Table of outward shift of the neighbours and maximum atomic spin moment for point defects in crystals that contain chlorine

For 8 point defects in crystals that contain chlorine, we worked out the outward shift of the neighbours and maximum atomic spin moment. The method was rVV10, and the program was the unnamed code. The table shows the values.

```
crystal,crystal structure,defect,mean outward shift of neighbours (Å),max. spin moment of an atom (μB)
MgCl2,CdI2 type,"Cl vacancy, +1% biaxial strain in the (0001) plane, cell of 71 atoms",-0.04,0.042
PaCl5,C2/c,"Cl vacancy (site 1 of 3), cell of 35 atoms",0.31,0.208
ZrI2Cl2,P2/c,"I vacancy, cell of 29 atoms",0.65,0.314
Ag2ReCl6,R-3,"Ag-on-Re antisite, cell of 36 atoms",0.34,1.290
MoCl3,C2/m,"Mo vacancy, cell of 31 atoms",0.02,1.354
VClO,Pmmn,"Cl vacancy, +1.5% biaxial strain in the (001) plane, cell of 23 atoms",0.26,1.661
CoCl2,C2/m,"Co vacancy, cell of 35 atoms",0.10,2.507
Mg2FeBr5Cl,P3m1,"Mg vacancy (next to 6 Br), cell of 35 atoms",0.04,3.530
```

The I vacancy in ZrI2Cl2 has the largest outward shift of the neighbours in the table, at 0.65 Å. The Cl vacancy in MgCl2 has the smallest outward shift of the neighbours, at -0.04 Å. In this table, the outward shift of the neighbours and the maximum atomic spin moment do not seem to be related.